Crystals that contain chlorine, calculated effective hole mass and minimum direct gap

Table lists 6 crystals that contain chlorine with effective hole mass and minimum direct gap, calculated with PBE in ABINIT. Crystal structures were relaxed with PBEsol before these calculations. Mean atomic mass is not a calculated result. It follows from the formula.

```
crystal,structure,hole mass (mₑ),mean atomic mass (u),minimum direct gap (eV)
CuAgCl2,P-4m2,0.686,61,0.4
Ca3PCl3,Pm-3m,0.428,37,1.7
CsKPb2Cl6,P4/mmm,0.189,80,2.0
Rb2TeBr3Cl3,R3m,1.657,72,2.5
Li5AgCl6,P-3m1,3.507,30,3.6
Cs2LiScCl6,R-3m,1.688,53,3.9
```

- In most rows a larger minimum direct gap goes with a larger effective hole mass.
- Counterexample: minimum direct gap of CsKPb2Cl6 is larger than that of CuAgCl2 (2.0 eV, 0.4 eV), yet the effective hole mass of CsKPb2Cl6 is smaller (0.189 mₑ, 0.686 mₑ).
- Range of minimum direct gap: from 0.4 eV for CuAgCl2 to 3.9 eV for Cs2LiScCl6.